# Table of net spin moments per atom for crystals that contain copper

What follows is a table of net spin moments per atom for 16 crystals that contain copper, computed with GPAW at the PBE+D3(BJ) level. The column with the mean atomic mass is taken from the formula of each crystal rather than from the calculations.

| crystal | net moment per atom (μB) | mean atomic mass (u) |
|---|---|---|
| NaIn2CuI8 (P3m1) | 0.00 | 111 |
| Ni2CuI6 (C2/m) | 0.39 | 105 |
| CuHgCl4 (P-4m2) | 0.17 | 68 |
| MgCuPI (R3m) | 0.07 | 61 |
| CdCu2Sn3O6 (P4mm) | 0.00 | 58 |
| ScCuAsCl (R3m) | 0.13 | 55 |
| GaCuS2 (P-6m2) | 0.12 | 49 |
| Sc2CuSeS3 (P-6m2) | 0.05 | 47 |
| FeCuPCl (Pmm2) | 0.00 | 46 |
| ZnCuCl4 (P-4m2) | 0.15 | 45 |
| CuCl2 (CdI2 type) | 0.33 | 45 |
| CuCl2 (C2/m) | 0.33 | 45 |
| ScCuPCl (R3m) | 0.11 | 44 |
| BeCuCl4 (P-4m2) | 0.07 | 36 |
| Al2CuSnO6 (P-3m1) | 0.12 | 33 |
| CuSiO3 (Pmma) | 0.20 | 28 |

No clear trend connects the mean atomic mass with the net spin moment per atom here.